Calculated ionisation energy and band gap, sheets that contain iodine

Below: ionisation energy and band gap for 9 sheets that contain iodine, as calculated with PBE0@PBE in GPAW. Before these runs, the structures had been relaxed using PBEsol.

```
crystal      ionisation energy (eV)  band gap (eV)
SrIF                          7.783          6.457
CaHI                          7.472          5.785
BaSrI2F2                      7.838          6.283
InI3                          7.319          3.452
NaInI4                        7.314          3.119
NbSeSI2                       5.856          2.920
TaNbSe2S2I4                   5.779          2.907
TaSeSI2                       5.700          2.850
PbI2                          7.141          3.930
```

Crystals with a higher ionisation energy mostly had a larger band gap as well. Against this tendency, the band gap of BaSrI2F2 (6.283 eV) was smaller than that of SrIF (6.457 eV), even though BaSrI2F2 had the higher ionisation energy (7.838 eV against 7.783 eV).